For 11 crystals that contain silicon I have put together the effective electron mass, band gap and effective hole mass below. None of these numbers are measured. They come from r2SCAN+rVV10 calculations run in VASP 6.6.1. Before these calculations, the structures were relaxed with PBE, which is a different method from the one used for the values here. Unlike the other columns, the mean atomic mass is simply worked out from the formula and is not a computed result.

```json
[
  {"crystal": "Hf5SiN8", "structure": "F-43m", "mean atomic mass (u)": 74, "electron mass (mₑ)": 0.42, "band gap (eV)": 1.46, "hole mass (mₑ)": 0.725},
  {"crystal": "SiSn3S8", "structure": "C2", "mean atomic mass (u)": 53, "electron mass (mₑ)": 0.44, "band gap (eV)": 1.98, "hole mass (mₑ)": 1.057},
  {"crystal": "Zr5SiN8", "structure": "F-43m", "mean atomic mass (u)": 43, "electron mass (mₑ)": 0.31, "band gap (eV)": 1.06, "hole mass (mₑ)": 0.743},
  {"crystal": "HfSi2SnO8", "structure": "I-4m2", "mean atomic mass (u)": 40, "electron mass (mₑ)": 0.43, "band gap (eV)": 3.20, "hole mass (mₑ)": 2.323},
  {"crystal": "SiGeSn2O8", "structure": "Pm", "mean atomic mass (u)": 39, "electron mass (mₑ)": 0.24, "band gap (eV)": 1.80, "hole mass (mₑ)": 1.600},
  {"crystal": "CdSi2SnO7", "structure": "C2", "mean atomic mass (u)": 36, "electron mass (mₑ)": 0.37, "band gap (eV)": 3.15, "hole mass (mₑ)": 1.832},
  {"crystal": "SiGe3O8", "structure": "P3", "mean atomic mass (u)": 31, "electron mass (mₑ)": 0.51, "band gap (eV)": 3.91, "hole mass (mₑ)": 2.401},
  {"crystal": "SiGeO4", "structure": "P6_3", "mean atomic mass (u)": 27, "electron mass (mₑ)": 0.53, "band gap (eV)": 4.63, "hole mass (mₑ)": 2.165},
  {"crystal": "TiSi3C4", "structure": "P3m1", "mean atomic mass (u)": 23, "electron mass (mₑ)": 0.91, "band gap (eV)": 1.19, "hole mass (mₑ)": 0.688},
  {"crystal": "Na2AlGaSi4O12", "structure": "C2", "mean atomic mass (u)": 22, "electron mass (mₑ)": 0.44, "band gap (eV)": 5.32, "hole mass (mₑ)": 4.840},
  {"crystal": "SiO2", "structure": "P6_322", "mean atomic mass (u)": 20, "electron mass (mₑ)": 0.55, "band gap (eV)": 5.85, "hole mass (mₑ)": 1.721}
]
```

On the whole, the band gap goes up with the effective hole mass: where the effective hole mass is larger, the band gap is mostly larger too. An example that does not fit is HfSi2SnO8, whose effective hole mass of 2.323 mₑ is larger than the 1.721 mₑ of SiO2, while its band gap, at 3.20 eV, is smaller than the 5.85 eV of SiO2.